Calculated bulk modulus and Debye temperature for crystals of space group Pm

The table below lists the bulk modulus and Debye temperature of 14 crystals of space group Pm. All values were calculated with PET-OMat-S in UPET 0.3.1.

```json
[
  {"crystal": "NiCu2Ag2PdSn2", "bulk modulus (GPa)": 108, "elastic Debye temperature (K)": 218.7},
  {"crystal": "VPd3Pt2Si3", "bulk modulus (GPa)": 173, "elastic Debye temperature (K)": 287.9},
  {"crystal": "PdPt3Si3Ge", "bulk modulus (GPa)": 156, "elastic Debye temperature (K)": 300.1},
  {"crystal": "Ni3Cu3Sn2", "bulk modulus (GPa)": 139, "elastic Debye temperature (K)": 308.1},
  {"crystal": "Hf2TiNiSi4", "bulk modulus (GPa)": 113, "elastic Debye temperature (K)": 320.7},
  {"crystal": "Co3Mo3Si2GeSn", "bulk modulus (GPa)": 175, "elastic Debye temperature (K)": 324.6},
  {"crystal": "Fe3Ni5PdPt3", "bulk modulus (GPa)": 150, "elastic Debye temperature (K)": 363.8},
  {"crystal": "HfTa2WSi4", "bulk modulus (GPa)": 195, "elastic Debye temperature (K)": 391.2},
  {"crystal": "HfVW2Si4", "bulk modulus (GPa)": 187, "elastic Debye temperature (K)": 407.2},
  {"crystal": "Co2Ni8PdPt", "bulk modulus (GPa)": 194, "elastic Debye temperature (K)": 414.5},
  {"crystal": "Ni3RuSi3Ge", "bulk modulus (GPa)": 172, "elastic Debye temperature (K)": 489.4},
  {"crystal": "Ta2WCN2", "bulk modulus (GPa)": 311, "elastic Debye temperature (K)": 497.1},
  {"crystal": "MnCoNi2B4", "bulk modulus (GPa)": 260, "elastic Debye temperature (K)": 698.2},
  {"crystal": "Ti3CrCN3", "bulk modulus (GPa)": 260, "elastic Debye temperature (K)": 864.7}
]
```

Of the crystals in the table, Ta2WCN2 has the highest bulk modulus, at 311 GPa, and NiCu2Ag2PdSn2 has the lowest bulk modulus, at 108 GPa. On the whole, the Debye temperature tends to be higher where the bulk modulus is higher. VPd3Pt2Si3 and Hf2TiNiSi4 go against this tendency. VPd3Pt2Si3 has the higher bulk modulus of the two (173 GPa against 113 GPa), but its Debye temperature (287.9 K) is lower than that of Hf2TiNiSi4 (320.7 K). Another case that does not fit is the comparison of HfTa2WSi4 with Ni3RuSi3Ge. Here HfTa2WSi4 reaches a higher bulk modulus of 195 GPa, compared with 172 GPa for Ni3RuSi3Ge, and yet its Debye temperature of 391.2 K is lower than the 489.4 K of Ni3RuSi3Ge. The mean bulk modulus is 231 GPa for the 3 crystals that contain tungsten and 173 GPa for the others. Whether all of these crystals can be made is not something these calculations can show. Some of them exist only on paper.